Gap between filled and empty levels and defect formation energy of point defects in crystals that contain aluminium

For 16 point defects in crystals that contain aluminium, gap between filled and empty levels and defect formation energy were calculated with PBE, using VASP.

| crystal | crystal structure | defect | gap between filled and empty levels (eV) | defect formation energy (eV) |
|---|---|---|---|---|
| AlIn2As3 | I-4m2 | Al-on-In antisite, cell of 30 atoms | 0.17 | −0.464 |
| Al2GaAs2P | P3m1 | P-on-As antisite (next to 4 Al), cell of 24 atoms | 1.27 | −0.270 |
| Al2In2Te3Se3 | – | Te-on-Se antisite (next to 1 Al and 2 In), sheet, cell of 20 atoms | 0.43 | 0.612 |
| AlCuGe2P4 | I-4 | Cu-on-Ge antisite (site 1 of 2), cell of 32 atoms | 0.00 | 1.275 |
| AlGa2InO6 | Cm | In-on-Ga antisite (4-fold site), cell of 30 atoms | 2.00 | 1.670 |
| Al3Ga3As2P4 | Pmm2 | H interstitial, cell of 25 atoms | 0.00 | 1.738 |
| AlIn7N8 | P-42m | Al interstitial, cell of 33 atoms | 0.00 | 2.025 |
| Al4C3 | R-3m | C vacancy (6-fold site), cell of 48 atoms | 0.28 | 3.004 |
| GaAlAs2 | P3m1 | As vacancy (next to 1 Al and 3 Ga), +2.4% biaxial strain in the (0001) plane, cell of 31 atoms | 0.00 | 3.057 |
| Al2Ga3P5 | R3m | Ga vacancy (site 1 of 3), cell of 29 atoms | 0.00 | 4.318 |
| Zn2Al3InO8 | Cm | O vacancy (site 2 of 8), cell of 27 atoms | 1.10 | 4.805 |
| ZnAl6SiN8 | Pm | N vacancy (site 6 of 6), cell of 31 atoms | 0.25 | 5.907 |
| Zn2Al3GaO8 | R-3m | Zn vacancy, cell of 27 atoms | 0.00 | 6.104 |
| LuAl3O6 | Cm | O vacancy (site 3 of 6), cell of 29 atoms | 2.44 | 6.497 |
| Al2O3 | R3m | Al vacancy (6-fold site), cell of 34 atoms | 0.00 | 10.931 |
| AlGaGeO5 | Pc | Al vacancy (5-fold site), cell of 31 atoms | 0.08 | 12.411 |

Sorting by the defect formation energy leaves the gap between filled and empty levels without a clear pattern. Averaged over the 6 crystals that contain oxygen, the gap between filled and empty levels is 0.94 eV. The remaining crystals average 0.24 eV. Energies are given for neutral defects, taking the pure elements as the source and sink of atoms.